Point defects in crystals that contain tungsten: change in volume per atom and distance to the site's neighbours

The table below has 14 point defects in crystals that contain tungsten in it. The columns are change in volume per atom and distance to the site's neighbours. None of it is measured. It all comes from PBE runs in VASP.

| crystal | crystal structure | defect | change in volume (%) | mean distance to neighbours (Å) |
|---|---|---|---|---|
| Al10WMo | P312 | Zn-doped, cell of 36 atoms | -0.029 | 2.80 |
| Co3W | P6_3/mmc | Mo-doped, cell of 24 atoms | -0.103 | 2.55 |
| TaWN2 | Pmc2_1 | 12.5% C | 0.313 | 2.22 |
| Ti2WMoSi4 | Pmm2 | 12.5% Sb | 4.380 | 2.89 |
| W3MoO12 | Amm2 | N-doped, cell of 32 atoms | 0.328 | 1.71 |
| W2MoSi6 | C222 | 12.5% Nb | 0.577 | 2.65 |
| WSiC2 | P6_3mc | P-doped, cell of 32 atoms | 2.397 | 2.36 |
| Nb2WCN2 | P3m1 | Se-doped, cell of 24 atoms | 4.886 | 2.40 |
| WSi2 | P6_222 | 5.56% Sb | 3.126 | 2.74 |
| WMoC2 | P-3m1 | 11.1% In | 1.673 | 2.34 |
| TaW5N6 | P3m1 | 5.56% O | -0.063 | 2.18 |
| TaAl5CuW | P4/mmm | Zn-doped, cell of 32 atoms | 0.272 | 2.79 |
| WSiGe | I4mm | Sb-doped, cell of 27 atoms | 2.049 | 2.76 |
| TaW | Cmmm | 6.25% Mo | -0.095 | 2.80 |

For the change in volume per atom, the two ends are Se-doped Nb2WCN2 at 4.886 % and Mo-doped Co3W at -0.103 %. The change in volume per atom doesn't tell you much about the distance to the site's neighbours here. They aren't related in any clear way. Average the change in volume per atom over the 3 crystals that contain carbon. You get 2.985 %. Over the rest, 0.978 %.